## Values of densities of states near the Fermi level for crystals that contain tantalum

The following table covers 11 crystals that contain tantalum. It shows their calculated densities of states near the Fermi level, obtained with LDA+SOC in GPAW. These results rest on structures relaxed with rev-vdW-DF2, which is another method than the one used here. Keep in mind that the mean atomic mass is fixed by the formula. It is not an outcome of the calculations.

\begin{tabular}{lrrr}
\hline
crystal & structure & DOS within 0.2 eV of the Fermi level (states/eV per atom) & mean atomic mass (u) \\
\hline
LiTaAuCl6 & R3 & 0.617 & 66.40 \\
TaMoS4 & P-6m2 & 0.377 & 67.52 \\
TaWS4 & P-6m2 & 0.373 & 82.17 \\
TaReS4 & P-6m2 & 0.742 & 82.57 \\
LiTaAuBr6 & R3 & 0.626 & 96.03 \\
TaWSe4 & P-6m2 & 0.413 & 113.45 \\
TaMoTe2Se2 & P-6m2 & 0.524 & 115.01 \\
TaWTe3S & P3m1 & 0.579 & 129.94 \\
TaMoTe4 & P-6m2 & 0.497 & 131.22 \\
TaWTe4 & P-6m2 & 0.508 & 145.86 \\
TaReTe4 & P-6m2 & 0.756 & 146.26 \\
\hline
\end{tabular}

The mean atomic mass and the density of states near the Fermi level show no clear relation in this table. TaWTe4 has a mean atomic mass of 145.86 u and TaReTe4 one of 146.26 u, so the two are nearly equal in this respect. Their density of states near the Fermi level tells a different story: 0.508 states/eV per atom for TaWTe4, 0.756 states/eV per atom for TaReTe4.

It is worth remembering that some of these crystals exist only on paper. Calculations of this kind cannot show whether all of them can be made.